For 10 crystals that contain nitrogen, the Poisson's ratio, elastic constant C11, estimated Vickers hardness and elastic constant C33 below were calculated with PET-OMAD-S using UPET.

| crystal | structure | Poisson's ratio | C11 (GPa) | estimated Vickers hardness (GPa) | C33 (GPa) |
|---|---|---|---|---|---|
| Ga6AsPN4 | P3m1 | 0.288 | 187.0 | 8.98 | 250.4 |
| B3AsN2 | I-4m2 | 0.170 | 475.8 | 31.66 | 518.8 |
| AlGaIn2N4 | P3m1 | 0.305 | 245.0 | 10.34 | 306.9 |
| AlB5N6 | P3m1 | 0.204 | 701.8 | 35.51 | 912.1 |
| AlGa2N3 | I-4m2 | 0.264 | 354.3 | 15.66 | 265.7 |
| Al3In3P2N4 | P3m1 | 0.335 | 167.2 | 6.45 | 214.8 |
| AlIn2As2N | I-4m2 | 0.297 | 140.3 | 5.47 | 106.3 |
| GaB2PN2 | P3m1 | 0.268 | 317.4 | 16.79 | 507.0 |
| Ga4In3As5N2 | R3m | 0.365 | 97.6 | 3.15 | 150.2 |
| Al2AsN | P3m1 | 0.357 | 129.6 | 4.73 | 198.3 |

The Poisson's ratio is highest for Ga4In3As5N2 and lowest for B3AsN2, at 0.365 and 0.170. As a rule, the elastic constant C11 is lower where the Poisson's ratio is higher. AlGaIn2N4 and Ga6AsPN4 run against the tendency. AlGaIn2N4 has the higher Poisson's ratio, 0.305 against 0.288, yet the higher elastic constant C11, 245.0 GPa against 187.0 GPa. The Poisson's ratio averages 0.214 among the 3 crystals that contain boron and 0.316 among the others.